Change in volume per atom, maximum gap near the Fermi level and distance to the site's neighbours for a set of point defects in crystals that contain silicon

Here are the change in volume per atom, maximum gap near the Fermi level and distance to the site's neighbours I calculated for 8 point defects in crystals that contain silicon, using rev-vdW-DF2 as implemented in CP2K.

| crystal | crystal structure | defect | change in volume (%) | max. gap near the Fermi level (eV) | mean distance to neighbours (Å) |
|---|---|---|---|---|---|
| SiGe3O8 | P2/m | 16.7% Al | -0.7 | 2.2 | 1.89 |
| GeSiC2 | Amm2 | Ga-doped, cell of 32 atoms | 0.0 | 1.3 | 1.91 |
| SiC | P6_3mc | Sb-doped, cell of 32 atoms | 3.3 | 2.1 | 2.09 |
| Si3Ge5Sn2 | C2 | Al-doped, cell of 30 atoms | 0.9 | 0.3 | 2.49 |
| Si7Ge3 | R3m | Sn-doped, cell of 30 atoms | 1.7 | 0.5 | 2.57 |
| SiSe2 | Ibam | 10% Sn | 2.0 | 1.2 | 2.59 |
| BaSi2 | Pnma | Pd-doped, cell of 24 atoms | -1.7 | 0.3 | 2.59 |
| SrSiO3 | cubic perovskite | Ag-doped, cell of 40 atoms | -0.5 | 2.4 | 2.62 |

Sorting the table by maximum gap near the Fermi level does not bring the distance to the site's neighbours into any recognisable order.